Formation energy and density of crystals of space group P4/mmm

These 11 crystals of space group P4/mmm are listed with their formation energy and density, which we calculated with MACE-MPA-0 in MACE.

```
crystal     formation energy (eV/atom)  density (g/cm³)
HfGe2SnO6                       -1.727            6.584
TaAl2Rh                         -0.460            9.235
La2Ti2SeO5                      -2.892            5.996
Mg2TiSnO6                       -2.135            4.232
Sr2TiBiO6                       -2.520            6.072
NaZr2InO6                       -2.469            4.806
SrAl2SnO6                       -2.432            5.449
Sr3Ti2SnO9                      -2.967            5.380
La2TlCdAg4                      -0.291            8.672
NiCu                             0.045            8.851
AlCuPt2                         -0.712           14.164
```

The density spans from Mg2TiSnO6, at 4.232 g/cm³, to AlCuPt2, at 14.164 g/cm³. Sort by density and the formation energy mostly climbs along, though a few crystals step out of line. La2Ti2SeO5 breaks this: its density is higher than that of Mg2TiSnO6, 5.996 g/cm³ against 4.232 g/cm³, yet its formation energy is lower, -2.892 eV/atom against -2.135 eV/atom. Compare Sr2TiBiO6 with SrAl2SnO6 as well. The density is higher for Sr2TiBiO6, 6.072 g/cm³ against 5.449 g/cm³, yet the formation energy of Sr2TiBiO6 is lower: -2.520 eV/atom against -2.432 eV/atom for SrAl2SnO6.